## A table of crystals that contain bismuth with their volume per atom and minimum optical phonon frequency

We calculated the volume per atom and minimum optical phonon frequency for 8 crystals that contain bismuth with LDA in the unnamed code. The results are given in the table.

```
crystal	structure	volume per atom (Å³)	min. optical phonon at Γ (cm⁻¹)
AlBiTeO2	I4mm	17.217	79
Ba2TaBiO6	I4/m	15.087	-37
TaSn2BiO6	I4/m	14.137	-195
Ga2BiN3	P3m1	13.445	-48
LuSc2BiO6	P4/mmm	12.308	-239
LuTi2BiO6	P4/mmm	11.398	-116
LuAl2BiO6	P4/mmm	9.873	-146
TiAl2BiO6	P4/mmm	9.635	-264
```

As a rule, though not without exceptions, the crystals with the larger volume per atom were also those with the higher minimum optical phonon frequency. For TaSn2BiO6 compared with LuTi2BiO6, the tendency was reversed. The volume per atom was 14.137 Å³ against 11.398 Å³, while the minimum optical phonon frequency was -195 cm⁻¹ against -116 cm⁻¹, so TaSn2BiO6 had the larger volume per atom and still the lower minimum optical phonon frequency. The volume per atom was largest for AlBiTeO2 and smallest for TiAl2BiO6, with values of 17.217 Å³ and 9.635 Å³. For the 3 entries that contain lutetium, the mean volume per atom came to 11.193 Å³, whereas the other entries gave 13.904 Å³.

A negative number in the phonon table did not mean a frequency below zero. It stood for an imaginary frequency, which told us that this form of the structure was not stable. The calculations said nothing about whether every one of these crystals can be synthesised. Some are known only as predictions.